## Volume per atom, density and minimum direct gap of crystals of three elements

The table below lists the volume per atom, density and minimum direct gap of 12 crystals of three elements, calculated with LAK in VASP 6.6.1. The mean atomic mass is not a calculated result. It follows directly from the formula.

```
crystal                    volume per atom (Å³)  density (g/cm³)  mean atomic mass (u)  minimum direct gap (eV)
Ba4Se3S (Pm-3m)                           36.89              4.6                   102                    2.581
Ga4Sb3P (P-43m)                           28.09              5.0                    84                    0.438
Ba2NCl (R-3m)                             28.45              4.7                    81                    1.284
Rb2HgF4 (I4/mmm)                          20.80              5.1                    64                    3.905
GaBAs2 (P-4m2)                            18.66              5.1                    58                    1.143
Al4SbAs3 (Pmm2)                           25.22              3.7                    57                    1.522
GaInN2 (P-4m2)                            13.89              6.4                    53                    0.821
Ga2PN (P-4m2)                             16.01              4.8                    46                    0.295
NaYS2 (R-3m)                              22.88              3.2                    44                    3.757
CaTiO3 (cubic perovskite)                 11.72              3.9                    27                    3.021
Li8HfO6 (R-3)                              8.86              4.1                    22                    6.538
Al3BN4 (P-43m)                             9.30              3.3                    18                    4.395
```

Crystals with a larger volume per atom mostly have a higher mean atomic mass as well. An exception is Al4SbAs3: its volume per atom is larger than that of Rb2HgF4 (25.22 Å³ against 20.80 Å³), yet its mean atomic mass is lower (57 u against 64 u). The largest volume per atom in the table belongs to Ba4Se3S (36.89 Å³), the smallest to Li8HfO6 (8.86 Å³).